Calculated band gaps of crystals that contain calcium

Here we summarize rSCAN calculations in VASP 6.6.1 of the band gaps for 9 crystals that contain calcium. We took the structures as relaxed with PBEsol and did not relax them again. Only the mean atomic mass is not a calculated result. It is obtained from the chemical formula.

\begin{tabular}{lrrr}
\hline
crystal & structure & mean atomic mass (u) & band gap (eV) \\
\hline
CaZn2P2 & P-3m1 & 46.6 & 1.10 \\
CaCd3Si & P4/nmm & 81.1 & 0.00 \\
CaTi2PbS6 & P4/mmm & 53.5 & 0.00 \\
CaGa2CdPd & P4/nmm & 79.7 & 0.00 \\
CaTaSbO6 & F-43m & 48.8 & 3.71 \\
CaCl2 & Pnnm & 37.0 & 6.05 \\
CaZnCdSb2 & P3m1 & 92.3 & 0.31 \\
CaFeF4 & I4/mcm & 28.7 & 1.01 \\
SrCaHfRuO6 & I-4 & 50.3 & 0.00 \\
\hline
\end{tabular}

Crystals that contain cadmium, 3 in this table, average 0.10 eV in band gap, while the others average 1.98 eV. In general, crystals with a larger band gap have a lower mean atomic mass, although the relation is only approximate. One exception is CaZnCdSb2, with a band gap of 0.31 eV and a mean atomic mass of 92.3 u, compared with CaTi2PbS6, with a band gap of 0.00 eV and a mean atomic mass of 53.5 u. Its band gap is larger, but its mean atomic mass is higher.